Computed density of states near the Fermi level and Fermi velocity of crystals that contain carbon

The following table presents the density of states near the Fermi level and Fermi velocity of 9 crystals that contain carbon, as calculated with PW91 using FLEUR. The crystal structures used in these calculations had previously been relaxed with PBEsol. The column for mean atomic mass is derived from the composition of each crystal rather than from the calculations.

```json
[
  {"crystal": "Nb2CN", "structure": "P3m1", "mean atomic mass (u)": 53.0, "DOS within 0.2 eV of the Fermi level (states/eV per atom)": 0.70, "mean Fermi velocity (×10⁵ m/s)": 3.651},
  {"crystal": "TaVCN", "structure": "P-6m2", "mean atomic mass (u)": 64.5, "DOS within 0.2 eV of the Fermi level (states/eV per atom)": 0.48, "mean Fermi velocity (×10⁵ m/s)": 4.652},
  {"crystal": "TiRuCN", "structure": "P3m1", "mean atomic mass (u)": 43.7, "DOS within 0.2 eV of the Fermi level (states/eV per atom)": 0.47, "mean Fermi velocity (×10⁵ m/s)": 2.952},
  {"crystal": "NbWC2", "structure": "Pmm2", "mean atomic mass (u)": 75.2, "DOS within 0.2 eV of the Fermi level (states/eV per atom)": 0.61, "mean Fermi velocity (×10⁵ m/s)": 3.646},
  {"crystal": "TiVC", "structure": "R3m", "mean atomic mass (u)": 36.9, "DOS within 0.2 eV of the Fermi level (states/eV per atom)": 0.86, "mean Fermi velocity (×10⁵ m/s)": 2.731},
  {"crystal": "TaC", "structure": "WC type", "mean atomic mass (u)": 96.5, "DOS within 0.2 eV of the Fermi level (states/eV per atom)": 0.81, "mean Fermi velocity (×10⁵ m/s)": 3.751},
  {"crystal": "MoC", "structure": "WC type", "mean atomic mass (u)": 54.0, "DOS within 0.2 eV of the Fermi level (states/eV per atom)": 0.21, "mean Fermi velocity (×10⁵ m/s)": 5.677},
  {"crystal": "TiAlC2", "structure": "R-3m", "mean atomic mass (u)": 24.7, "DOS within 0.2 eV of the Fermi level (states/eV per atom)": 0.45, "mean Fermi velocity (×10⁵ m/s)": 4.624},
  {"crystal": "TaRuCN", "structure": "P3m1", "mean atomic mass (u)": 77.0, "DOS within 0.2 eV of the Fermi level (states/eV per atom)": 0.35, "mean Fermi velocity (×10⁵ m/s)": 5.849}
]
```

The highest Fermi velocity in the table belongs to TaRuCN, with 5.849 ×10⁵ m/s. The lowest Fermi velocity is that of TiVC, with 2.731 ×10⁵ m/s. The table shows a tendency for the Fermi velocity to decrease as the density of states near the Fermi level increases, such that crystals with a higher density of states near the Fermi level mostly have a lower Fermi velocity. TaC and TiRuCN do not follow the tendency. The density of states near the Fermi level is 0.81 states/eV per atom for TaC and 0.47 states/eV per atom for TiRuCN, so higher for TaC, while the Fermi velocity of TaC (3.751 ×10⁵ m/s) is higher than that of TiRuCN (2.952 ×10⁵ m/s).